Computed refractive index and effective hole mass for crystals of four elements

All values in the table were calculated with r2SCAN using the unnamed code. They cover the refractive index and effective hole mass of 13 crystals of four elements.

```
crystal           long-wavelength refractive index  hole mass (mₑ)
CaCdC2O6 (R-3)                                1.69            2.05
Mg2Al3GaO8 (Cm)                               1.76            2.42
Mg2AlGa3O8 (Cm)                               1.84            2.20
Cs2BiSbO4 (C2)                                1.88            3.77
K2BiSbO4 (C2)                                 1.94            1.59
Pb4TeSO10 (Cm)                                2.03            1.73
ThPbI2Br4 (Cc)                                2.06            0.77
ThZrTiO6 (Cm)                                 2.14            1.59
ThPbI5Br (Cc)                                 2.18            0.59
Sc2AlGaN4 (I-4)                               2.39            2.65
Ti2SnPbO6 (I4mm)                              2.44            0.67
Si2GeSn3N8 (Cm)                               2.52            0.71
Cd2SiSnP4 (I-4)                               3.18            0.32
```

Refractive index and effective hole mass mostly move in opposite directions in this set. The trend does not hold for Sc2AlGaN4 compared with K2BiSbO4. With a refractive index of 2.39 against 1.94, Sc2AlGaN4 still has the larger effective hole mass, 2.65 mₑ against 1.59 mₑ. The largest effective hole mass belongs to Cs2BiSbO4 and the smallest effective hole mass to Cd2SiSnP4. The mean effective hole mass is 0.57 mₑ for the 3 crystals that contain tin and 1.94 mₑ for all others.